## Computed elastic constant C44, maximum zone-centre phonon frequency without LO shift and elastic constant C12 for crystals that contain antimony

Each row of the table belongs to one of 9 crystals that contain antimony and gives elastic constant C44, maximum zone-centre phonon frequency without LO shift and elastic constant C12, calculated with PBEsol in Quantum ESPRESSO.

| crystal | structure | C44 (GPa) | max. phonon at Γ, no LO shift (cm⁻¹) | C12 (GPa) |
|---|---|---|---|---|
| PbSb2O6 | P-31m | 39.8 | 626.61 | 111 |
| V3Sb | Pm-3n | 74.6 | 279.98 | 116 |
| NiSb2O6 | P-31m | 58.4 | 627.61 | 149 |
| In2SbP | P-4m2 | 31.1 | 276.97 | 26 |
| B6Sb | R-3m | 133.9 | 977.88 | 114 |
| Al3SbAs2 | I-4m2 | 44.8 | 365.67 | 27 |
| Na3Sb | Fm-3m | 26.4 | 165.26 | 21 |
| Al3InSb4 | P-43m | 34.3 | 320.05 | 39 |
| AlSb | wurtzite | 22.9 | 319.80 | 37 |

In most cases, the elastic constant C12 is higher where the maximum zone-centre phonon frequency without LO shift is higher. Against the trend, the elastic constant C12 of Al3SbAs2 (27 GPa) is lower than that of V3Sb (116 GPa), even though the maximum zone-centre phonon frequency without LO shift of Al3SbAs2 is higher, 365.67 cm⁻¹ against 279.98 cm⁻¹.

V3Sb and In2SbP have nearly the same maximum zone-centre phonon frequency without LO shift, 279.98 cm⁻¹ and 276.97 cm⁻¹, yet clearly different values of elastic constant C12: 116 GPa and 26 GPa. Looking at the maximum zone-centre phonon frequency without LO shift alone, the range runs from 165.26 cm⁻¹ for Na3Sb to 977.88 cm⁻¹ for B6Sb.